**Computed maximum zone-centre phonon frequency without LO shift, volume per atom and minimum optical phonon frequency of crystals that contain yttrium**

The maximum zone-centre phonon frequency without LO shift, volume per atom and minimum optical phonon frequency shown here for 20 crystals that contain yttrium were obtained by calculation, with MACE-MPA-0 as the method and MACE as the program. The column for mean atomic mass is determined by the formula alone, not by the calculations.

```
crystal,mean atomic mass (u),"max. phonon at Γ, no LO shift (cm⁻¹)",volume per atom (Å³),min. optical phonon at Γ (cm⁻¹)
YAl2InO6 (R32),35,708.3,10.381,-111
YTiSO6 (P312),29,667.0,11.257,124
Y2Ti4O9 (R3),34,465.6,11.358,-52
YSc3Ga3N7 (I4mm),38,724.9,11.469,-292
YSc2AlN4 (R-3m),33,646.9,11.562,125
YSc4GaN6 (P4mm),35,595.7,12.028,-197
YSc3In2N6 (Cm),45,571.2,12.477,100
Y2Sc5N7 (C2/m),36,636.2,12.530,133
LaYGa2O6 (P3m1),46,561.2,12.625,-29
KYNb2O6 (P4/mmm),41,632.7,13.242,-124
YIn3N4 (R-3m),61,494.9,13.527,74
La2YSc3O9 (P-3m1),43,812.8,13.546,-261
YAl2InN4 (P3m1),39,729.4,13.812,51
YSbO4 (I4_1/amd),46,768.0,15.173,67
YCuSeO (R3m),62,347.8,18.265,78
Y3ScO (Pm-3m),66,298.6,23.449,111
YAlAu (half-Heusler),104,195.4,24.499,124
Y3Ag2 (P4/mbm),96,124.6,26.550,31
Y4P2Se3 (P-6m2),73,231.1,27.379,-29
Y2CdSe4 (spinel),87,204.7,29.865,50
```

Of all the crystals listed, Y2CdSe4 has the largest volume per atom (29.865 Å³) and YAl2InO6 the smallest (10.381 Å³). As a rule, though not a strict one, the crystals with a higher mean atomic mass are also those with a larger volume per atom.

LaYGa2O6 does not fit this tendency: its mean atomic mass is higher than that of YAl2InN4 (46 u against 39 u), yet its volume per atom is smaller (12.625 Å³ against 13.812 Å³). Likewise, when we compare YAl2InO6 with YSc2AlN4, YAl2InO6 has the higher mean atomic mass of the two, at 35 u versus 33 u, whereas its volume per atom, 10.381 Å³, is smaller than that of YSc2AlN4, which is 11.562 Å³. Averaged over the 3 crystals that contain selenium, the volume per atom comes to 25.170 Å³. For the remaining crystals the mean is 14.676 Å³. The negative entries here are not frequencies below zero in any physical sense. They mark imaginary frequencies, which show that this form of the structure is unstable.